Calculated effective electron mass, minimum direct gap and effective hole mass for crystals that contain nitrogen

Using GPAW with PBEsol+D3, effective electron mass, minimum direct gap and effective hole mass were calculated for 8 crystals that contain nitrogen. The table gives the results. Relaxation of the structures was done separately, with PBEsol, before the runs listed here. The column for mean atomic mass is taken from the formula of each crystal.

| crystal | mean atomic mass (u) | electron mass (mₑ) | minimum direct gap (eV) | hole mass (mₑ) |
|---|---|---|---|---|
| Ga3AlN4 (Pm) | 37 | 0.210 | 2.5 | 0.5 |
| Al2GaInN4 (P3m1) | 37 | 0.199 | 1.2 | 0.7 |
| CaSi6N8 (Imm2) | 21 | 1.437 | 3.5 | 1.5 |
| MgGeN2 (R-3m) | 31 | 0.394 | 2.8 | 0.7 |
| SiGe5N8 (R-3m) | 36 | 0.393 | 2.1 | 0.7 |
| Ba2ZnN2 (I4/mmm) | 74 | 0.846 | 0.4 | 0.6 |
| Al7GaN8 (Cm) | 23 | 0.290 | 3.8 | 0.7 |
| Al7InN8 (Cm) | 26 | 0.300 | 2.6 | 0.9 |

At 1.5 mₑ, the effective hole mass of CaSi6N8 is the largest in the set, while Ga3AlN4 sits at the bottom with 0.5 mₑ. Crystals with a larger effective hole mass mostly have a lower mean atomic mass, though not in every case. Compare Ba2ZnN2 with Ga3AlN4. The effective hole mass of Ba2ZnN2 is 0.6 mₑ, that of Ga3AlN4 0.5 mₑ, and yet the mean atomic mass of Ba2ZnN2 (74 u) is higher than that of Ga3AlN4 (37 u).